Calculated surface energy and mean nearest-neighbour distance for films that contain nickel

The following table gives the surface energy and mean nearest-neighbour distance of 7 films that contain nickel. The values are results of EAM calculations carried out in LAMMPS.

| crystal | crystal structure | film | surface energy (J/m²) | mean nearest-neighbour distance (Å) |
|---|---|---|---|---|
| NiAu3(111) | Cu3Au type | 6.8 Å | 1.040 | 2.712 |
| CoNiPd(110) | I4mm | 7.3 Å | 1.766 | 2.497 |
| FeNi(110) | P4/mmm | 7.1 Å | 1.697 | 2.495 |
| CoNi2Cu2(110) | I4/mmm | 5.2 Å | 1.762 | 2.485 |
| CoNiCu(11-20) | P3m1 | 6.2 Å | 2.000 | 2.471 |
| Ni4Pt(100) | C2/m | 7.2 Å | 2.279 | 2.467 |
| Fe4Ni(110) | I4/m | 8.8 Å | 1.776 | 2.434 |

No crystal in the table exceeds NiAu3(111) in mean nearest-neighbour distance (2.712 Å), and none falls below Fe4Ni(110) (2.434 Å). Sorting the table by surface energy shows the mean nearest-neighbour distance decreasing for the most part. An exception is CoNiPd(110): its surface energy is higher than that of FeNi(110) (1.766 J/m² against 1.697 J/m²), yet its mean nearest-neighbour distance is larger (2.497 Å against 2.495 Å).